Electron affinity, ionisation energy and band gap of sheets that contain tin

The electron affinity, ionisation energy and band gap of 6 sheets that contain tin were calculated with GPAW at the MS2 level and are collected in the table. Relaxation of the structures had been done with PBE ahead of these runs.

```
crystal,electron affinity (eV),ionisation energy (eV),band gap (eV)
HfSnS4,6.220,6.9,0.71
SnBrN,4.916,6.5,1.54
GeSnSe2S2,5.588,6.1,0.52
GeSnSe4,5.564,6.0,0.47
SnO,2.514,5.7,3.17
SnSe,3.620,4.8,1.15
```

SnO has the largest band gap in the table (3.17 eV), and GeSnSe4 the smallest band gap (0.47 eV). On the whole, the band gap is smaller where the electron affinity is larger. The tendency does not hold for HfSnS4 against GeSnSe4: the electron affinity is larger for HfSnS4 (6.220 eV against 5.564 eV), whereas its band gap is larger (0.71 eV against 0.47 eV). The mean band gap is 0.71 eV for the 3 crystals that contain selenium and 1.81 eV for the others.